# Results for films that contain strontium: density of states near the Fermi level, mean nearest-neighbour distance and work function

The table below lists the density of states near the Fermi level, mean nearest-neighbour distance and work function of 11 films that contain strontium, all calculated with PBEsol in Quantum ESPRESSO.

```json
[
  {"crystal": "Ba3Sr(110)", "crystal structure": "Fm-3m", "film": "6.8 Å", "DOS within 0.2 eV of the Fermi level (states/eV per atom)": 1.467, "mean nearest-neighbour distance (Å)": 4.0347, "work function (eV)": 2.5},
  {"crystal": "BaSr(010)", "crystal structure": "Cmmm", "film": "6.7 Å", "DOS within 0.2 eV of the Fermi level (states/eV per atom)": 1.387, "mean nearest-neighbour distance (Å)": 4.0037, "work function (eV)": 2.5},
  {"crystal": "BaSr2La(010)", "crystal structure": "–", "film": "13 Å, La at the surface", "DOS within 0.2 eV of the Fermi level (states/eV per atom)": 1.598, "mean nearest-neighbour distance (Å)": 3.8672, "work function (eV)": 2.7},
  {"crystal": "SrLa(11-20)", "crystal structure": "–", "film": "12 Å, Sr at the surface", "DOS within 0.2 eV of the Fermi level (states/eV per atom)": 1.916, "mean nearest-neighbour distance (Å)": 3.5321, "work function (eV)": 2.6},
  {"crystal": "Sr2CaLa3(11-20)", "crystal structure": "–", "film": "12 Å, Ca at the surface", "DOS within 0.2 eV of the Fermi level (states/eV per atom)": 1.868, "mean nearest-neighbour distance (Å)": 3.5154, "work function (eV)": 2.8},
  {"crystal": "SrAl2(11-20)", "crystal structure": "P6/mmm", "film": "11.6 Å", "DOS within 0.2 eV of the Fermi level (states/eV per atom)": 0.802, "mean nearest-neighbour distance (Å)": 2.8998, "work function (eV)": 3.8},
  {"crystal": "SrLa3Si4(001)", "crystal structure": "–", "film": "12 Å, Sr at the surface", "DOS within 0.2 eV of the Fermi level (states/eV per atom)": 0.824, "mean nearest-neighbour distance (Å)": 2.7478, "work function (eV)": 3.1},
  {"crystal": "Sr2Ca3Si5(100)", "crystal structure": "–", "film": "11 Å, Sr at the surface", "DOS within 0.2 eV of the Fermi level (states/eV per atom)": 0.524, "mean nearest-neighbour distance (Å)": 2.7252, "work function (eV)": 3.2},
  {"crystal": "SrRu2As2(100)", "crystal structure": "I4/mmm", "film": "6.3 Å", "DOS within 0.2 eV of the Fermi level (states/eV per atom)": 0.643, "mean nearest-neighbour distance (Å)": 2.5595, "work function (eV)": 4.0},
  {"crystal": "SrCaNi4As4(010)", "crystal structure": "C2/m", "film": "8.2 Å", "DOS within 0.2 eV of the Fermi level (states/eV per atom)": 0.574, "mean nearest-neighbour distance (Å)": 2.4252, "work function (eV)": 4.0},
  {"crystal": "Sr2CrO4(001)", "crystal structure": "I4/mmm", "film": "12.6 Å", "DOS within 0.2 eV of the Fermi level (states/eV per atom)": 0.401, "mean nearest-neighbour distance (Å)": 2.0872, "work function (eV)": 2.5}
]
```

The mean nearest-neighbour distance and the density of states near the Fermi level largely go together in this set: a larger mean nearest-neighbour distance usually comes with a higher density of states near the Fermi level. One exception is given by Ba3Sr(110) and SrLa(11-20): the mean nearest-neighbour distance is larger for Ba3Sr(110) (4.0347 Å) than for SrLa(11-20) (3.5321 Å), while the density of states near the Fermi level is lower for Ba3Sr(110) (1.467 states/eV per atom) than for SrLa(11-20) (1.916 states/eV per atom). Averaged over the 4 crystals that contain lanthanum, the density of states near the Fermi level is 1.552 states/eV per atom. For the remaining crystals it is 0.828 states/eV per atom.